The table below gives density of states near the Fermi level and distance to the site's neighbours for 20 point defects in crystals that contain silicon, calculated with rev-vdW-DF2 using CP2K.

| crystal | crystal structure | defect | DOS within 0.4 eV of the Fermi level (states/eV per atom) | mean distance to neighbours (Å) |
|---|---|---|---|---|
| WSi2 | I4/mmm | Ce-doped, cell of 27 atoms | 0.32 | 2.79 |
| W3MoSi4Ge4 | I4mm | 25% In | 0.28 | 2.81 |
| NbSi2 | P6_222 | 11.1% V | 0.34 | 2.67 |
| TiSi | Cmmm | 25% Hf | 0.62 | 2.82 |
| Si5Sn | P-3m1 | 10% P | 0.13 | 2.36 |
| ZrSi2 | Cmcm | Nb-doped, cell of 30 atoms | 0.29 | 2.78 |
| LaRhSi3 | I4mm | 16.7% Ga | 0.32 | 2.66 |
| PtSi | Pnma | 12.5% Ag | 0.28 | 2.73 |
| LaInPtSi2 | Pmm2 | 25% Ge | 0.35 | 2.68 |
| HfVSi | P4/nmm | 25% Zr | 0.50 | 2.73 |
| NiSi2 | I4/mmm | 25% Au, −0.75% biaxial strain in the (001) plane | 0.34 | 2.54 |
| WMoSi3Ge | P4mm | 8.33% Zn, +2% biaxial strain in the (001) plane | 0.27 | 2.70 |
| SiGe2Sn | R3m | In-doped, cell of 28 atoms | 0.14 | 2.62 |
| SiGe5Sn4 | R3m | 6.67% N | 0.22 | 2.22 |
| TiSiGe | Imm2 | 11.1% Al | 0.57 | 2.80 |
| Si5Ge3Sn3C5 | Pm | 20% B | 0.12 | 1.92 |
| ZrCo2Si2 | I4/mmm | W-doped, cell of 25 atoms | 0.58 | 2.93 |
| Pd2SiGe | Pmn2_1 | 12.5% In | 0.28 | 2.80 |
| ZrHfTa2Si4 | Pmm2 | 25% Nb, +2% biaxial strain in the (001) plane | 0.49 | 2.88 |
| Si3C | P-4m2 | As-doped, +1.2% biaxial strain in the (001) plane, cell of 32 atoms | 0.09 | 2.35 |

TiSi with 25% Hf has the highest density of states near the Fermi level in the table, at 0.62 states/eV per atom. The lowest density of states near the Fermi level belongs to As-doped Si3C, at 0.09 states/eV per atom. Across the table, a larger distance to the site's neighbours tends to go with a higher density of states near the Fermi level.

W3MoSi4Ge4 with 25% In and LaInPtSi2 with 25% Ge go against this tendency. W3MoSi4Ge4 with 25% In has the larger distance to the site's neighbours of the two (2.81 Å against 2.68 Å), yet its density of states near the Fermi level (0.28 states/eV per atom) is lower than that of LaInPtSi2 with 25% Ge (0.35 states/eV per atom). The same happens for PtSi with 12.5% Ag and NiSi2 with 25% Au. Although PtSi with 12.5% Ag has a larger distance to the site's neighbours (2.73 Å, against 2.54 Å for NiSi2 with 25% Au), its density of states near the Fermi level is lower, at 0.28 states/eV per atom compared with 0.34 states/eV per atom.